## Computed band gap and electron affinity of films with (001) faces

I calculated band gap and electron affinity for 17 films with (001) faces with r2SCAN, using the unnamed code. The results are collected in the table below. The crystal structures were relaxed beforehand with PBEsol.

| crystal | crystal structure | film | band gap (eV) | electron affinity (eV) |
|---|---|---|---|---|
| GeTe(001) | P4/nmm | 8.8 Å | 0.53 | 4.0 |
| NiP2(001) | Pa-3 | 5.4 Å | 0.32 | 4.8 |
| Hf2SeO3(001) | – | 10 Å, Se at the surface | 2.64 | 4.3 |
| HfO2(001) | – | 10 Å, O at the surface | 4.18 | 3.4 |
| TaInSe2S2(001) | P2_1/c | 9.5 Å | 0.26 | 4.7 |
| HfGeO4(001) | I4_1/a | 10.5 Å | 4.43 | 3.5 |
| SrNiO2(001) | Cmcm | 7.4 Å | 0.63 | 2.6 |
| HfSe2(001) | P2_1/c | 6.5 Å | 1.44 | 4.9 |
| HfVO4(001) | P2_1/c | 15.3 Å | 0.17 | 4.3 |
| Ge(001) | Cmcm | 19.8 Å, H-capped | 0.48 | 3.8 |
| WPbS4(001) | I4_1/a | 7.8 Å | 1.14 | 5.1 |
| HfTiO4(001) | C2/m | 7.2 Å | 3.29 | 3.1 |
| ZnSnO3(001) | – | 12 Å, O at the surface | 2.19 | 5.9 |
| SnO2(001) | rutile | 6.4 Å | 1.41 | 5.9 |
| BeInN(001) | Cmce | 5.0 Å | 0.99 | 3.3 |
| Zn2Sn2SO5(001) | – | 12 Å, S at the surface | 0.65 | 5.6 |
| ZrS2(001) | P2_1/c | 12.4 Å | 1.31 | 4.3 |

The 3 crystals that contain tin have a mean electron affinity of 5.8 eV. The others have a mean of 4.0 eV. The electron affinity and the band gap do not appear to be related in any clear way here.